Calculated maximum zone-centre phonon frequency without LO shift, density, bulk modulus and volume per atom for crystals that contain hafnium

Below are maximum zone-centre phonon frequency without LO shift, density, bulk modulus and volume per atom of 11 crystals that contain hafnium. We calculated them with UPET at the PET-OMat-S+D3(BJ) level.

```
crystal       structure  max. phonon at Γ, no LO shift (cm⁻¹)  density (g/cm³)  bulk modulus (GPa)  volume per atom (Å³)
HfGe5N8            R-3m                                 829.3              7.3               205.7                 10.65
ZrHf2S6            C2/m                                 336.2              5.5                42.1                 21.60
ZrHfSnS6           P3m1                                 360.6              4.9                41.4                 21.98
ZrHf3SeS7            Cm                                 336.7              5.9                39.8                 21.98
Hf3SeS5              Cm                                 328.9              6.5                38.2                 22.08
ZrHfSeS3             Cm                                 317.5              5.5                36.1                 22.45
ZrHfP2Cl2            Pm                                 356.1              4.9                33.5                 22.64
HfGeSn3Se5S5       P3m1                                 342.2              5.5                35.9                 23.21
Hf2Se3S              Cm                                 291.5              7.3                37.9                 23.69
Hf3Se5S              Cm                                 290.9              7.4                39.2                 23.88
HfTiCl8              P2                                 443.5              3.2                12.3                 26.17
```

Crystals with a higher bulk modulus mostly have a smaller volume per atom. Hf3Se5S and ZrHfSeS3 go against this tendency. Hf3Se5S has the higher bulk modulus (39.2 GPa against 36.1 GPa), but its volume per atom is larger (23.88 Å³ against 22.45 Å³).